### Defect formation energy and maximum gap near the Fermi level for a set of point defects in crystals that contain germanium

Listed below are 9 point defects in crystals that contain germanium, each with its defect formation energy and maximum gap near the Fermi level, all calculated with PBE as implemented in CP2K.

```
crystal	crystal structure	defect	defect formation energy (eV)	max. gap near the Fermi level (eV)
GeSn3O8	C2/m	Ge-on-Sn antisite (site 1 of 2), cell of 36 atoms	-0.15	0.34
Zr2SiGeO8	I-4	O vacancy (next to 1 Ge), cell of 23 atoms	3.42	2.88
Ge2TeS	Cm	H interstitial, cell of 37 atoms	1.23	0.62
Si3Ge7	R3m	Li interstitial, cell of 31 atoms	0.33	0.34
Si3GeO8	C2	O vacancy (site 2 of 4), cell of 23 atoms	4.80	4.50
SiGe3O8	Immm	Si-on-Ge antisite (site 2 of 2), cell of 36 atoms	-3.10	1.78
Li4SiGeS6	Cm	S vacancy (site 3 of 4), cell of 35 atoms	2.55	1.84
SiGe4	C2/m	Si-on-Ge antisite (site 3 of 4), cell of 30 atoms	0.05	0.30
SiGe3S8	C2	S vacancy (site 2 of 4), cell of 23 atoms	1.81	1.48
```

The table shows a broad tendency for the maximum gap near the Fermi level to follow the defect formation energy: where the defect formation energy is higher, the maximum gap near the Fermi level is usually larger too. One departure concerns the Li interstitial in Si3Ge7 and the Si-on-Ge antisite in SiGe3O8. With a defect formation energy of 0.33 eV, the Li interstitial in Si3Ge7 exceeds the Si-on-Ge antisite in SiGe3O8 (-3.10 eV), while its maximum gap near the Fermi level, at 0.34 eV, is smaller than that of the Si-on-Ge antisite in SiGe3O8, at 1.78 eV.

These defects are neutral. In each case the energy is for atoms exchanged with the pure elements.